### Formation energy and volume per atom of crystals that contain antimony

Listed below are the formation energy and volume per atom of 19 crystals that contain antimony, as calculated using r2SCAN+SOC and the unnamed code.

<table>
<tr><th>crystal</th><th>formation energy (eV/atom)</th><th>volume per atom (Å³)</th></tr>
<tr><td>B6Sb2PN3 (P31m)</td><td>0.4875</td><td>10.8</td></tr>
<tr><td>InAgAu2Sb (P3m1)</td><td>-0.0469</td><td>22.4</td></tr>
<tr><td>Pt7Sb (Fm-3m)</td><td>-0.0733</td><td>15.9</td></tr>
<tr><td>AlInSbN (P3m1)</td><td>-0.0925</td><td>21.6</td></tr>
<tr><td>CuSbSe2 (R-3m)</td><td>-0.1120</td><td>21.4</td></tr>
<tr><td>ZnSiSbAs (I2_12_12_1)</td><td>-0.1154</td><td>24.4</td></tr>
<tr><td>CuSbS2 (R-3m)</td><td>-0.1358</td><td>18.9</td></tr>
<tr><td>MgZnSi2Sb2As2 (C2)</td><td>-0.1688</td><td>25.5</td></tr>
<tr><td>Ga4BSb2As3 (R3m)</td><td>-0.1814</td><td>23.0</td></tr>
<tr><td>MgSiSbAs (I2_12_12_1)</td><td>-0.2447</td><td>26.6</td></tr>
<tr><td>In7Au4Sb (P-43m)</td><td>-0.2834</td><td>23.9</td></tr>
<tr><td>Al2InSbAs2 (P3m1)</td><td>-0.3858</td><td>26.7</td></tr>
<tr><td>Li9Bi2Sb (Immm)</td><td>-0.6434</td><td>18.3</td></tr>
<tr><td>Sr4Sn2BiSbP4 (I4mm)</td><td>-0.8389</td><td>29.3</td></tr>
<tr><td>LaPdBiSb (P4/nmm)</td><td>-0.9387</td><td>26.9</td></tr>
<tr><td>ThSbTe (P4/nmm)</td><td>-1.2135</td><td>30.3</td></tr>
<tr><td>Sc3Sb2S (P-3m1)</td><td>-1.4237</td><td>22.7</td></tr>
<tr><td>Lu3Sb2S (P-3m1)</td><td>-1.4674</td><td>24.9</td></tr>
<tr><td>Y3Sb2S (P-3m1)</td><td>-1.6741</td><td>26.8</td></tr>
</table>

- For most of the crystals, a higher formation energy goes together with a smaller volume per atom.
- An exception is ZnSiSbAs: its formation energy (-0.1154 eV/atom) is higher than that of Li9Bi2Sb (-0.6434 eV/atom), yet its volume per atom (24.4 Å³) is larger than that of Li9Bi2Sb (18.3 Å³).
- A further exception is found for MgSiSbAs and Sc3Sb2S. Although MgSiSbAs has the higher formation energy (-0.2447 eV/atom against -1.4237 eV/atom), its volume per atom is larger than that of Sc3Sb2S (26.6 Å³ against 22.7 Å³).